Crystals that contain bismuth: volume per atom and density

The volume per atom and density of 9 crystals that contain bismuth were obtained from r2SCAN calculations run in GPAW, and the results are tabulated here. The column of mean atomic mass was derived from the formulas alone.

```
crystal   structure  volume per atom (Å³)  mean atomic mass (u)  density (g/cm³)
Ru2Bi2O7      Fd-3m                12.335                    67            8.959
LiBiF6          R-3                13.312                    41            5.144
CuBiTeO      P4/nmm                19.513                   104            8.853
Li2AgBi       F-43m                19.656                    83            6.985
Pt4Bi5P3         R3                21.782                   160           12.186
PdBiSe        P2_13                22.924                   131            9.522
CuHg2Bi     Heusler                23.122                   168           12.096
YBi       CsCl type                29.281                   149            8.447
BiSb3          R-3m                32.952                   144            7.234
```

The calculated volume per atom was largest for BiSb3 (32.952 Å³) and smallest for Ru2Bi2O7 (12.335 Å³). Where the mean atomic mass was higher, the volume per atom was usually larger too. One counterexample was Pt4Bi5P3, whose mean atomic mass of 160 u was higher than that of BiSb3, at 144 u. Its volume per atom, 21.782 Å³, was nevertheless smaller than the 32.952 Å³ found for BiSb3.